Films with (0001) faces: surface energy, net spin moment per atom and mean nearest-neighbour distance

The table below gives the surface energy, net spin moment per atom and mean nearest-neighbour distance of 13 films with (0001) faces, as calculated with PBEsol in VASP 6.6.1.

```
crystal        crystal structure    film  surface energy (J/m²)  net moment per atom (μB)  mean nearest-neighbour distance (Å)
VGaSb(0001)               P3_112   4.6 Å                  0.915                     0.000                                2.514
Fe3Mo(0001)             P6_3/mmc   4.0 Å                  2.991                     0.185                                2.357
VSi2(0001)                P6_422   6.3 Å                  2.405                     0.272                                2.472
Mn3Ge(0001)             P6_3/mmc   4.1 Å                  2.015                     0.665                                2.354
Li2MnO2(0001)              P-3m1   5.2 Å                  0.475                     1.000                                1.993
GaCo3(0001)             P6_3/mmc   8.1 Å                  1.930                     1.059                                2.435
Co(0001)                P6_3/mmc   4.0 Å                  2.434                     1.650                                2.357
GdCl3(0001)               P6_3/m   8.1 Å                  0.171                     1.750                                2.687
FeCo2(0001)                P-3m1  12.1 Å                  2.589                     1.928                                2.453
Fe3Ni2(0001)                R-3m   4.0 Å                  2.561                     1.962                                2.308
Gd2O3(0001)                P-3m1  11.7 Å                  0.865                     2.800                                2.300
Tb(0001)                     hcp   5.6 Å                  0.984                     6.234                                3.308
Gd(0001)                     hcp   8.5 Å                  0.999                     7.846                                3.448
```

The values of net spin moment per atom lie between 0.000 μB, found for VGaSb(0001), and 7.846 μB, found for Gd(0001). For the crystals listed, knowledge of the net spin moment per atom gives little indication of the mean nearest-neighbour distance. Of the crystals listed, 3 contain gadolinium. Their mean net spin moment per atom is 4.132 μB, compared with 1.496 μB for the others.